For 10 films with (010) faces, the table shows the electron affinity, minimum direct gap and ionisation energy. These were obtained from PBE+D3(BJ) calculations in SIESTA 5.4.2. The crystal structures had been relaxed with PBEsol before these calculations.

| crystal | crystal structure | film | electron affinity (eV) | minimum direct gap (eV) | ionisation energy (eV) |
|---|---|---|---|---|---|
| LiAuTe4(010) | P2/c | 13.1 Å | 3.7 | 0.731 | 4.1 |
| AlGa2As3(010) | Cm | 18.1 Å | 4.0 | 1.126 | 4.9 |
| La2S2O(010) | Pnma | 4.1 Å | 2.4 | 2.648 | 5.1 |
| GaIn4AsP4(010) | Cm | 8.2 Å | 3.8 | 1.288 | 5.1 |
| ZnCdHg4Se6(010) | Cm | 12.8 Å | 4.7 | 0.785 | 5.5 |
| Al4AsP3(010) | Cm | 7.8 Å | 4.2 | 1.506 | 5.5 |
| SiGeSnN4(010) | P2_1/m | 7.8 Å | 5.2 | 0.271 | 5.5 |
| MgZn2CdO4(010) | Cm | 5.0 Å | 3.9 | 1.709 | 5.6 |
| Si2GeN4(010) | P2_1/m | 7.4 Å | 4.7 | 0.956 | 5.7 |
| CsPbBr3(010) | Pnma | 4.5 Å | 2.3 | 3.925 | 6.2 |

The minimum direct gap of CsPbBr3(010) is 3.925 eV, the largest in the table. The minimum direct gap of SiGeSnN4(010) is 0.271 eV, the smallest. As a tendency, the minimum direct gap is smaller in crystals whose electron affinity is larger. This does not hold for every pair. The tendency fails for Al4AsP3(010) and LiAuTe4(010). Of the two, Al4AsP3(010) has the larger electron affinity, with 4.2 eV against 3.7 eV. But the minimum direct gap of Al4AsP3(010) is larger: 1.506 eV against 0.731 eV.